Below are the calculated mean nearest-neighbour distance, density of states near the Fermi level and work function of 16 single layers. All values were obtained with WC in SIESTA 5.4.2.

```
crystal    mean nearest-neighbour distance (Å)  DOS within 0.2 eV of the Fermi level (states/eV per atom)  work function (eV)
YCl                                       2.74                                                       1.60               4.557
FeI2                                      2.80                                                       1.03               4.803
NiBi2Te4                                  2.90                                                       0.77               4.402
VMoTe4                                    2.70                                                       0.73               4.926
ReSeS                                     2.45                                                       0.67               4.283
GeSnTe4                                   2.87                                                       0.63               5.125
ZrTaMoTe6                                 2.79                                                       0.61               4.735
VMoS4                                     2.36                                                       0.54               5.917
TaWSe4                                    2.59                                                       0.52               5.549
HfWSe2S2                                  2.50                                                       0.52               5.088
ZrTaMoSe6                                 2.60                                                       0.52               5.143
NbMoS4                                    2.42                                                       0.50               6.104
TiTe2                                     2.77                                                       0.47               4.900
NbWS4                                     2.42                                                       0.46               6.016
HfTaSe2S2                                 2.52                                                       0.34               5.070
ZrSnSe4                                   2.71                                                       0.22               5.926
```

Across the table, the density of states near the Fermi level generally falls as the work function rises. The tendency does not hold for VMoS4 and TiTe2. Although VMoS4 has the larger work function, 5.917 eV compared with 4.900 eV, its density of states near the Fermi level of 0.54 states/eV per atom is higher than the 0.47 states/eV per atom of TiTe2. Likewise, TaWSe4 has a larger work function than HfTaSe2S2 (5.549 eV and 5.070 eV, respectively), while the density of states near the Fermi level of TaWSe4 (0.52 states/eV per atom) is higher than that of HfTaSe2S2 (0.34 states/eV per atom). At 6.104 eV, the work function of NbMoS4 is the largest in the set. That of ReSeS, 4.283 eV, is the smallest.